Table of outward shift of the neighbours and maximum shift of a host atom for point defects in crystals that contain indium

This table lists the outward shift of the neighbours and maximum shift of a host atom of 8 point defects in crystals that contain indium, calculated with PBE in the unnamed plane-wave code.

```
crystal,crystal structure,defect,mean outward shift of neighbours (Å),max. shift of a host atom (Å)
Ta6In5,P6_3/mmc,"In vacancy (next to 8 Ta), cell of 43 atoms",-0.4,0.9
In2PN,P-4m2,"In vacancy, cell of 31 atoms",-0.2,0.8
Ga3In2Sb5,R3m,"Sb vacancy (site 2 of 5), cell of 29 atoms",-0.4,0.6
GaInSb2,P-4m2,"Ga vacancy, cell of 31 atoms",-0.3,0.3
In4SbAsP2,Amm2,"In-on-Sb antisite, cell of 32 atoms",0.0,0.3
GaInO3,R-3,"In vacancy, cell of 39 atoms",0.1,0.2
Ga2In2AsP3,Cmm2,"As-on-In antisite, cell of 32 atoms",0.0,0.1
GaInAs2,R3m,"As-on-In antisite (site 2 of 2), cell of 32 atoms",0.0,0.1
```

Crystals with a larger maximum shift of a host atom tend to have a smaller outward shift of the neighbours. The In vacancy in GaInO3 and the As-on-In antisite in Ga2In2AsP3 go against the trend. With 0.2 Å against 0.1 Å, the In vacancy in GaInO3 has the larger maximum shift of a host atom, yet its outward shift of the neighbours of 0.1 Å is larger than the 0.0 Å of the As-on-In antisite in Ga2In2AsP3. The mean outward shift of the neighbours is 0.0 Å across the 3 crystals that contain arsenic, compared with −0.2 Å across the others.